### Films with (100) faces: mean nearest-neighbour distance and surface energy

I ran rigid-ion Morse calculations in LAMMPS on 10 films with (100) faces to get their mean nearest-neighbour distance and surface energy. The table gives the results.

| crystal | crystal structure | film | mean nearest-neighbour distance (Å) | surface energy (J/m²) |
|---|---|---|---|---|
| MgCoO2(100) | Pmn2_1 | 4.9 Å | 1.9405 | 1.24 |
| GdScO3(100) | Pnma | 5.8 Å | 2.0939 | 1.41 |
| Zr2SiSnO8(100) | I-4m2 | 3.4 Å | 1.8349 | 1.66 |
| Sc2O3(100) | C2/m | 22.6 Å | 2.0715 | 1.71 |
| GeSnO4(100) | I-4m2 | 7.8 Å | 1.8583 | 1.72 |
| MgZnO2(100) | Pmmn | 4.5 Å | 2.0450 | 2.02 |
| Mg5ZnO6(100) | C2/m | 4.5 Å | 2.0638 | 2.04 |
| ZrTiO4(100) | P-42_1m | 7.2 Å | 1.9034 | 2.12 |
| ZrO2(100) | P4_2/mnm | 7.4 Å | 2.0620 | 2.51 |
| MgZn4O5(100) | C2/m | 17.4 Å | 2.0212 | 2.73 |

The highest surface energy here belongs to MgZn4O5(100), at 2.73 J/m². At the other end is MgCoO2(100), with 1.24 J/m². There is no clear tendency linking the surface energy to the mean nearest-neighbour distance among these crystals. A similar mean nearest-neighbour distance does not mean a similar surface energy here: Sc2O3(100) has 2.0715 Å and 1.71 J/m², ZrO2(100) has 2.0620 Å and 2.51 J/m².